### Longitudinal speed of sound, volume per atom and Debye temperature in crystals that contain cobalt

We calculated the longitudinal speed of sound, volume per atom and Debye temperature of 10 crystals that contain cobalt. The method was MACE-MPA-0. The program was MACE. The results are collected in the table below. Note the mean atomic mass in the table. It depends only on the formula and is not a calculation result.

```
crystal	structure	mean atomic mass (u)	longitudinal speed of sound (km/s)	volume per atom (Å³)	elastic Debye temperature (K)
Co2AuSn	P4/mmm	108.39	4.0	14.72	262
CoNi2Pt	P2/m	92.85	5.4	12.38	416
AlCo2W	P4/mmm	82.17	6.2	12.29	482
CoRu	C2/m	80.00	6.3	12.35	495
GdCoNi4	Cmmm	75.16	5.2	13.82	380
Fe9CoPd2	P4/mmm	64.53	5.7	12.57	411
FeCoNi6	Pmm2	58.37	6.2	11.04	494
CoNiSi2Ge2	R-3m	53.18	5.9	14.32	392
Co2NiRuSi8	R3m	41.86	6.7	13.61	398
Zn3CoF8	C2/m	33.92	5.7	12.30	418
```

There is a tendency in the table. Crystals with a higher Debye temperature generally show a smaller volume per atom. It holds for most crystals, but not necessarily for all. The trend has exceptions, and CoRu and AlCo2W are one example. CoRu has a higher Debye temperature than AlCo2W (495 K versus 482 K). Still, the volume per atom of CoRu is larger (12.35 Å³ versus 12.29 Å³). Which crystal has the highest Debye temperature? The answer is CoRu, with 495 K. The lowest Debye temperature is found for Co2AuSn, with 262 K.